Table of net spin moments per atom for crystals that contain sulfur

Using VASP with TPSS, net spin moments per atom were computed for 6 crystals that contain sulfur, and these values make up the table below. Structural relaxation was not part of these runs: it had been done before with PBE+D3(BJ). Only the mean atomic mass was obtained without calculation, simply from the formula.

| crystal | structure | mean atomic mass (u) | net moment per atom (μB) |
|---|---|---|---|
| Nb3MoS8 | P-6m2 | 52.60 | 0.001 |
| TiTeS | P-6m2 | 69.18 | 0.042 |
| VW2MoS8 | P3m1 | 64.25 | 0.069 |
| VWSeS3 | P3m1 | 68.32 | 0.140 |
| VWSe2S2 | P-6m2 | 76.14 | 0.148 |
| ZrHfV2S8 | P2/m | 52.34 | 0.170 |

At the top of the range stands ZrHfV2S8, with a net spin moment per atom of 0.170 μB. At the bottom stands Nb3MoS8, with 0.001 μB. Comparing mean atomic mass with net spin moment per atom row by row, no consistent pattern appears. For Nb3MoS8 the mean atomic mass is 52.60 u, for ZrHfV2S8 it is 52.34 u, nearly equal. Their net spin moment per atom, however, is 0.001 μB and 0.170 μB respectively.